## A comparison of net spin moment per atom outside the frozen 4f shells and volume per atom across crystals that contain neodymium

This table collects calculated net spin moment per atom outside the frozen 4f shells and volume per atom for 15 crystals that contain neodymium. The calculations were carried out in VASP with PBE.

```
crystal	structure	net moment per atom, without frozen 4f (μB)	volume per atom (Å³)
Nd3Al2Ni2Ge	Cmcm	0.00	21.40
BaNd2FeS5	I4/mcm	0.44	23.29
Nd2FeAs2	Ibam	0.44	23.50
Nd3Y7Mg3Cr	P6_3/mmc	0.18	30.13
NdGa4Co9	I4/mcm	0.60	13.33
Nd7Mn4InSi12	P4/m	0.30	19.56
Nd5Mn14B10	Fmmm	0.82	12.48
Nd3Ga2Ni6	Im-3m	0.00	16.81
NdCo6Si5Sb	P-6m2	0.00	13.41
NdGaCo2Sn	P4/nmm	0.00	18.37
NdV3P3	Pmc2_1	0.00	17.63
Nd2Mn3Al9	Cmcm	0.53	17.61
NdFe10Re2	Immm	1.49	13.39
Nd4CdNi	F-43m	0.00	28.21
NdNi9Si2	I4_1/amd	0.00	12.42
```

The net spin moment per atom outside the frozen 4f shells and the volume per atom do not appear to be related in any obvious way here. Of the crystals in the table, Nd3Y7Mg3Cr has the largest volume per atom (30.13 Å³) and NdNi9Si2 has the smallest volume per atom (12.42 Å³). These results do not show whether all of the crystals can be made in practice, and some of them have only been proposed on paper.